A table of crystals that contain cadmium with their maximum atomic spin moments

We consider 8 crystals that contain cadmium. Their maximum atomic spin moments, given in the table, are results of r2SCAN calculations carried out in VASP. All structures entered the calculations in the form obtained from an earlier relaxation with PBE+U. The mean atomic mass in the table is not a result of the calculations. It follows directly from the chemical formula.

| crystal | structure | mean atomic mass (u) | max. spin moment of an atom (μB) |
|---|---|---|---|
| Cr2CdO5 | Cmcm | 37.05 | 2.1 |
| Ca2CdCo3O6 | Fmmm | 38.78 | 2.6 |
| CdFeBO4 | Pnma | 34.72 | 4.1 |
| V2CdNiO6 | P1 | 36.90 | 1.7 |
| Nb2CdFeO7 | Ima2 | 42.37 | 3.7 |
| NaCdFeF6 | P321 | 33.91 | 4.3 |
| K2CrCdF7 | Imma | 34.14 | 2.9 |
| CdFeAg2F7 | Imma | 47.00 | 4.3 |

In this table, the mean atomic mass and the maximum atomic spin moment show no clear relation to each other. A comparison of NaCdFeF6 and K2CrCdF7 is instructive. Their mean atomic masses nearly coincide, at 33.91 u and 34.14 u, while their maximum atomic spin moments are 4.3 μB and 2.9 μB.